Density of states near the Fermi level and distance to the site's neighbours of point defects in crystals that contain phosphorus

Below are the density of states near the Fermi level and distance to the site's neighbours of 9 point defects in crystals that contain phosphorus. The calculations used PBE as implemented in the unnamed plane-wave code.

```
crystal    crystal structure                      defect  DOS within 0.4 eV of the Fermi level (states/eV per atom)  mean distance to neighbours (Å)
ZrCoP2                P4/nmm                      25% Hf                                                      0.622                            2.811
FeMoSbP                   Pm                     12.5% W                                                      0.797                            2.699
NbCrP                   Pnma  Ni-doped, cell of 24 atoms                                                      0.759                            2.666
Cr3P                     I-4                    8.33% Co                                                      1.020                            2.652
Pd8PI                    P-4  Te-doped, cell of 40 atoms                                                      0.533                            2.579
TiMnP2                 P-3m1                    12.5% Se                                                      0.717                            2.548
GdPd2P2               I4/mmm  Li-doped, cell of 25 atoms                                                      0.522                            2.463
TaNb3AsP3                 Cm   O-doped, cell of 24 atoms                                                      0.267                            2.446
AlGa2PN2                P3m1   O-doped, cell of 36 atoms                                                      0.100                            2.107
```

The distance to the site's neighbours ranges from 2.107 Å for O-doped AlGa2PN2 to 2.811 Å for ZrCoP2 with 25% Hf. The distance to the site's neighbours and the density of states near the Fermi level tend to rise together: a larger distance to the site's neighbours usually comes with a higher density of states near the Fermi level. The tendency does not hold for ZrCoP2 with 25% Hf and Cr3P with 8.33% Co. Although ZrCoP2 with 25% Hf has a larger distance to the site's neighbours (2.811 Å against 2.652 Å), its density of states near the Fermi level of 0.622 states/eV per atom is lower than the 1.020 states/eV per atom of Cr3P with 8.33% Co.